Computed lattice parameter c and minimum direct gap for crystals of space group P-3m1 that contain oxygen

This entry gives the calculated lattice parameter c and minimum direct gap for 7 crystals of space group P-3m1 that contain oxygen, obtained with PBEsol+U in SIESTA 5.4.2.

```
crystal     c (Å)  minimum direct gap (eV)
GaInCu2O4   11.63                    1.397
AlIn2Cu3O6  17.46                    1.356
ScIn2Cu3O6  17.36                    1.217
AlInCu2O4   11.62                    1.734
ScAlCu2O4   11.43                    2.691
GaIn2Cu3O6  17.45                    1.188
AlGaCu2O4   11.44                    2.610
```

The minimum direct gap ranges from 1.188 eV for GaIn2Cu3O6 to 2.691 eV for ScAlCu2O4. In most pairs of crystals, the one with the larger lattice parameter c has the smaller minimum direct gap. One exception involves AlIn2Cu3O6 and ScIn2Cu3O6. The lattice parameter c of AlIn2Cu3O6 (17.46 Å) exceeds that of ScIn2Cu3O6 (17.36 Å), while its minimum direct gap (1.356 eV) is larger than that of ScIn2Cu3O6 (1.217 eV).